Computed minimum direct gaps of crystals of three elements

I ran PBE calculations in SIESTA for 12 crystals of three elements, and the table gives their minimum direct gaps. I did not calculate the mean atomic mass. It comes directly from the chemical formula.

| crystal | structure | mean atomic mass (u) | minimum direct gap (eV) |
|---|---|---|---|
| K3BrCl2 | P-6m2 | 44.7 | 4.442 |
| NaNbO3 | P4/mbm | 32.8 | 1.795 |
| CsPbBr3 | cubic perovskite | 116.0 | 1.765 |
| LuNiSb | half-Heusler | 118.5 | 1.186 |
| TiGe2O6 | C2 | 32.1 | 3.996 |
| CsFeS2 | Immm | 63.2 | 1.046 |
| Mg2ZnO3 | Immm | 27.0 | 3.294 |
| NaScO2 | R-3m | 25.0 | 4.650 |
| TiWO5 | Pm | 44.5 | 1.587 |
| Zr3Si3N8 | R3 | 33.6 | 2.388 |
| La3YO6 | P3m1 | 60.2 | 3.977 |
| Li3AsO4 | Pnma | 20.0 | 4.110 |

The minimum direct gap is largest for NaScO2 (4.650 eV) and smallest for CsFeS2 (1.046 eV). Crystals with a higher mean atomic mass mostly have a smaller minimum direct gap.

Against this trend, K3BrCl2 has a minimum direct gap of 4.442 eV, which is larger than the 3.294 eV of Mg2ZnO3, although its mean atomic mass of 44.7 u is higher than the 27.0 u of Mg2ZnO3. For K3BrCl2 the minimum direct gap is 4.442 eV and for TiWO5 it is 1.587 eV, a clear difference, even though their mean atomic mass values, 44.7 u and 44.5 u, are nearly the same.